### Calculated effective electron mass, bulk modulus, shear modulus and density of crystals of space group C2/m

For 8 crystals of space group C2/m we computed the effective electron mass, bulk modulus, shear modulus and density at the PBEsol level in the unnamed code. The results are given in the following table.

| crystal | electron mass (mₑ) | bulk modulus (GPa) | shear modulus (GPa) | density (g/cm³) |
|---|---|---|---|---|
| In2ICl | 0.19 | 20.4 | 8.43 | 5.2 |
| Na3ClF2 | 0.49 | 34.2 | 14.89 | 2.5 |
| Ba3MoO6 | 0.81 | 98.3 | 21.70 | 6.1 |
| Mg2ZnC3N6 | 0.96 | 108.4 | 27.54 | 3.0 |
| Li3InCo2O6 | 1.75 | 127.4 | 57.09 | 5.4 |
| Ca2Ge3O8 | 0.38 | 141.1 | 61.68 | 4.7 |
| Na2Al3AgO6 | 0.37 | 146.8 | 70.37 | 4.6 |
| YSc2In2N5 | 0.48 | 185.3 | 109.05 | 6.4 |

For the effective electron mass, the range runs from 0.19 mₑ for In2ICl up to 1.75 mₑ for Li3InCo2O6. For this set of crystals, knowing the effective electron mass tells us little about the density.